The table below gives the maximum atomic spin moment and maximum gap near the Fermi level of 16 point defects in crystals that contain oxygen, calculated with r2SCAN+D3(BJ)-ATM in the unnamed plane-wave code. The crystal structures were relaxed beforehand with a different method, PBEsol.

| crystal | crystal structure | defect | max. spin moment of an atom (μB) | max. gap near the Fermi level (eV) |
|---|---|---|---|---|
| Ti2SnO6 | C2 | Li interstitial, cell of 37 atoms | 0.101 | 3.100 |
| Zn4SiSnO8 | I-4 | Li-doped, cell of 28 atoms | 0.103 | 2.495 |
| Mg3Zn2O5 | R-3m | Mg vacancy (site 2 of 2), cell of 39 atoms | 0.173 | 3.140 |
| TaNbAl2O8 | Cm | Ge-doped, cell of 36 atoms | 0.199 | 3.998 |
| AlAsN2O | Cc | Hg-doped, cell of 30 atoms | 0.299 | 2.628 |
| ScInSi2O7 | C2 | Ga-doped, cell of 33 atoms | 0.329 | 3.672 |
| Li4Cd2SiGeO8 | Pm | Cd vacancy (site 1 of 2), cell of 31 atoms | 0.356 | 3.032 |
| ZrHfSi2O8 | Cm | Nb-doped, cell of 36 atoms | 0.358 | 3.185 |
| Ba3HfTi2O9 | Cmm2 | P-doped, cell of 30 atoms | 0.411 | 1.126 |
| MgZn4Cd3O8 | Cm | 25% Cu | 0.649 | 0.460 |
| HfO2 | P4_2/nmc | Hf vacancy, cell of 47 atoms | 0.660 | 3.987 |
| AlGa3O6 | Cm | Ga vacancy (site 3 of 3), cell of 29 atoms | 0.736 | 2.700 |
| SiO2 | Ima2 | Si vacancy, cell of 35 atoms | 0.766 | 3.756 |
| ZrHf2TiO8 | Pm | Hf vacancy (site 1 of 2), cell of 23 atoms | 0.776 | 2.029 |
| CaSO4 | Pmn2_1 | S vacancy, cell of 23 atoms | 1.653 | 3.097 |
| Gd2O3 | P-3m1 | Y-doped, cell of 30 atoms | 6.829 | 4.170 |

For this set of crystals, maximum gap near the Fermi level and maximum atomic spin moment appear to be unrelated. If we sort the table by maximum atomic spin moment, Y-doped Gd2O3 comes out on top with 6.829 μB and the Li interstitial in Ti2SnO6 at the bottom with 0.101 μB.